The transverse speed of sound and band gap in this table belong to 17 crystals that contain yttrium and result from calculations with PBEsol in GPAW. Unlike the other columns, the mean atomic mass comes from the chemical formula, not from a calculation.

| crystal | structure | transverse speed of sound (km/s) | band gap (eV) | mean atomic mass (u) |
|---|---|---|---|---|
| YAl3N4 | Cmmm | 5.7 | 1.6 | 28.2 |
| Y2HfB6 | R-3m | 5.2 | 0.0 | 46.8 |
| LuYCo6B4 | P6/mmm | 3.9 | 0.0 | 55.1 |
| Y2VAsO8 | I-4m2 | 3.4 | 3.4 | 36.0 |
| LuYV2O8 | I-4m2 | 3.2 | 2.9 | 41.1 |
| LiYS2 | R-3m | 3.1 | 1.7 | 40.0 |
| K2Y2S3O | Pm | 2.9 | 2.2 | 46.0 |
| YNi3 | Cu3Au type | 2.7 | 0.0 | 66.2 |
| YGa3 | Cu3Au type | 2.6 | 0.0 | 74.5 |
| YCu | CsCl type | 2.5 | 0.0 | 76.2 |
| NaLiY2Se4 | C2/m | 2.4 | 1.6 | 65.5 |
| LaYCl6 | P-6 | 2.3 | 4.0 | 55.1 |
| Y4Bi3As | Pm-3m | 2.2 | 0.0 | 132.2 |
| Rb2NaYCl6 | Fm-3m | 2.0 | 5.0 | 49.6 |
| YSn3 | Cu3Au type | 1.7 | 0.0 | 111.3 |
| YP | zinc blende | 1.4 | 1.5 | 59.9 |
| YSe | zinc blende | 1.2 | 0.0 | 83.9 |

The transverse speed of sound ranges from 1.2 km/s for YSe up to 5.7 km/s for YAl3N4. In general, a higher mean atomic mass goes with a lower transverse speed of sound in this table. YNi3 and Rb2NaYCl6 go against the tendency. The mean atomic mass of YNi3 is higher (66.2 u, compared with 49.6 u), and still its transverse speed of sound is higher: 2.7 km/s compared with 2.0 km/s. A similar mean atomic mass does not guarantee a similar transverse speed of sound: Y2HfB6 and K2Y2S3O have 46.8 u and 46.0 u, but 5.2 km/s and 2.9 km/s. Band gaps from PBEsol usually come out smaller than measured ones. The results do not show whether all of these crystals can be made. Some are known only from calculations.